## Density, formation energy and mean nearest-neighbour distance of crystals of space group P3m1

The density, formation energy and mean nearest-neighbour distance in the following table were computed in UPET with PET-OMat-S, for 16 crystals of space group P3m1. The mean atomic mass in the table is not a result of the calculations. It follows directly from the formula.

| crystal | density (g/cm³) | formation energy (eV/atom) | mean atomic mass (u) | mean nearest-neighbour distance (Å) |
|---|---|---|---|---|
| AlIn2Sb3 | 5.0 | -0.107 | 103.65 | 2.780 |
| MgZnTe2 | 4.5 | -0.660 | 86.22 | 2.716 |
| Ga2NiAu | 10.4 | -0.042 | 98.78 | 2.584 |
| Co3RhRu2 | 10.6 | 0.156 | 80.31 | 2.544 |
| TaCo2Cu | 11.3 | 0.248 | 90.59 | 2.521 |
| Fe2Co7Ni | 9.0 | 0.028 | 58.29 | 2.464 |
| TiTa2AlCo8 | 10.2 | -0.272 | 75.68 | 2.458 |
| AlGa2As2P | 4.2 | -0.407 | 57.87 | 2.433 |
| NbW3CN3 | 13.6 | -0.403 | 87.31 | 2.185 |
| EuSnN2 | 6.7 | -0.361 | 74.67 | 2.171 |
| HfTiMoN3 | 9.6 | -1.248 | 60.72 | 2.168 |
| HfNbAlN3 | 9.0 | -1.275 | 56.73 | 2.131 |
| CdSiTeC | 5.1 | 0.628 | 70.03 | 2.131 |
| TiV2MoN4 | 6.8 | -1.075 | 37.72 | 2.093 |
| Si5C3 | 3.0 | 0.556 | 22.06 | 1.893 |
| TaBC2 | 8.5 | 0.568 | 53.95 | 1.835 |

CdSiTeC has the highest formation energy in the table, 0.628 eV/atom, and HfNbAlN3 the lowest, -1.275 eV/atom. I don't see a clear connection between the formation energy and the mean atomic mass in these results. If you separate the 5 crystals that contain nitrogen from the others, the mean formation energy comes to -0.872 eV/atom for them and 0.063 eV/atom for the rest.